### Results for crystals that contain molybdenum: volume per atom, formation energy and density

This table gives calculated values, not measured ones: the volume per atom, formation energy and density of 9 crystals that contain molybdenum, obtained with MACE-MPA-0 in MACE 0.3.16. The mean atomic mass in the table follows from the formula and is not a calculated result.

| crystal | volume per atom (Å³) | formation energy (eV/atom) | mean atomic mass (u) | density (g/cm³) |
|---|---|---|---|---|
| Mo2P3 (P-6m2) | 15.21 | -0.51 | 56.96 | 6.219 |
| VMoP2 (P-6m2) | 13.84 | -0.49 | 52.21 | 6.266 |
| Ni6MoSi6 (P6/mmm) | 11.73 | -0.47 | 47.43 | 6.715 |
| RuMoTe2Se2 (P2/m) | 21.72 | -0.24 | 101.69 | 7.776 |
| Nb7MoN8 (Pmmm) | 10.99 | -0.82 | 53.65 | 8.103 |
| Al7Pt3WMo (P312) | 15.06 | -0.44 | 87.83 | 9.683 |
| TaMo2 (I4/mmm) | 16.37 | -0.16 | 124.28 | 12.606 |
| W2Mo3 (C2/m) | 15.82 | 0.00 | 131.11 | 13.759 |
| Ta2W3Mo (Cmm2) | 16.70 | -0.04 | 168.23 | 16.732 |

Of all entries, RuMoTe2Se2 reaches the largest volume per atom (21.72 Å³), while Nb7MoN8 shows the smallest (10.99 Å³). In general, the volume per atom rises with the mean atomic mass, although not in every case. The tendency does not hold between W2Mo3 and RuMoTe2Se2: the mean atomic mass is 131.11 u for W2Mo3 and 101.69 u for RuMoTe2Se2, but the volume per atom is 15.82 Å³ for W2Mo3 and 21.72 Å³ for RuMoTe2Se2, so W2Mo3 has the smaller volume per atom.